The net spin moment per atom and volume per atom of crystals that contain palladium as calculated

Below are 12 crystals that contain palladium with their net spin moment per atom and volume per atom. All values are calculated, with PBEsol in VASP.

\begin{tabular}{lrrr}
\hline
crystal & structure & net moment per atom (μB) & volume per atom (Å³) \\
\hline
CePdBi & half-Heusler & 0.33 & 25.55 \\
EuPd2Sn2 & P4/nmm & 1.38 & 22.00 \\
Mn3AuPd2 & Cmmm & 2.10 & 14.70 \\
RbDyPdO3 & Imm2 & 0.83 & 14.50 \\
Mn2Fe3Pd7 & Fmmm & 1.57 & 13.78 \\
Co4PdPt3 & Pmmm & 1.10 & 12.85 \\
Fe2Pd & Immm & 1.96 & 12.67 \\
FeCo2Ni2Pd3 & Pm & 1.08 & 12.23 \\
Fe3Ni2Pd & C2/m & 1.57 & 11.65 \\
Fe2Co2NiPd & P3m1 & 1.57 & 11.53 \\
Ni3Pd & C2/m & 0.58 & 11.52 \\
Co4Ni5Pd & P4/m & 1.05 & 10.97 \\
\hline
\end{tabular}

Knowing the volume per atom of a crystal in this table tells little about its net spin moment per atom. The 5 crystals that contain iron have a mean net spin moment per atom of 1.55 μB, the others one of 1.05 μB. A similar volume per atom does not mean a similar net spin moment per atom here: Mn3AuPd2 (14.70 Å³) and RbDyPdO3 (14.50 Å³) have a net spin moment per atom of 2.10 μB and 0.83 μB. No crystal here has a net spin moment per atom above that of Mn3AuPd2 (2.10 μB) or below that of CePdBi (0.33 μB).